The values in the table below are the maximum shift of a host atom and gap between filled and empty levels of 16 point defects in crystals that contain magnesium, calculated with LDA using CP2K.

```
crystal     crystal structure                                                defect  max. shift of a host atom (Å)  gap between filled and empty levels (eV)
MgZnF4                   Cmmm                   Zn-on-Mg antisite, cell of 24 atoms                           0.03                                     4.176
Mg2H2O3                 P-3m1                      O interstitial, cell of 29 atoms                           1.08                                     4.160
Mg5ZnO6                  P2/m             O vacancy (site 3 of 4), cell of 23 atoms                           0.23                                     2.209
MgCdSeS                   R3m                    S-on-Se antisite, cell of 28 atoms                           0.10                                     1.201
MgZnCd3Te5                R3m  Te vacancy (next to 3 Cd and 1 Mg), cell of 29 atoms                           0.85                                     0.967
Mg4ZnCdO6                P2/m             O vacancy (site 3 of 4), cell of 23 atoms                           0.03                                     0.459
MgSn3O4                  I4mm                           O vacancy, cell of 31 atoms                           0.14                                     0.403
Mg2Ge            antifluorite                     Ge interstitial, cell of 25 atoms                           0.07                                     0.000
Mg6SiGe2                 Immm                     Si interstitial, cell of 37 atoms                           0.35                                     0.000
MgSc2S4                spinel                          Mg vacancy, cell of 27 atoms                           0.06                                     0.000
Mg4SiGe                P4/mmm                   Mg-on-Si antisite, cell of 24 atoms                           0.06                                     0.000
MgIn2S4                spinel                   In-on-Mg antisite, cell of 28 atoms                           0.05                                     0.000
Mg5ZnCdSe7               Imm2            Mg vacancy (site 3 of 5), cell of 27 atoms                           0.29                                     0.000
MgZn2S3                  P3m1            Zn vacancy (site 2 of 2), cell of 23 atoms                           0.21                                     0.000
MgSnO2                     Pm             O vacancy (site 5 of 6), cell of 23 atoms                           0.50                                     0.000
MgScSe2I                I-4m2                           I vacancy, cell of 24 atoms                           0.26                                     0.000
```

In this set of crystals, knowing the maximum shift of a host atom tells you little about the gap between filled and empty levels.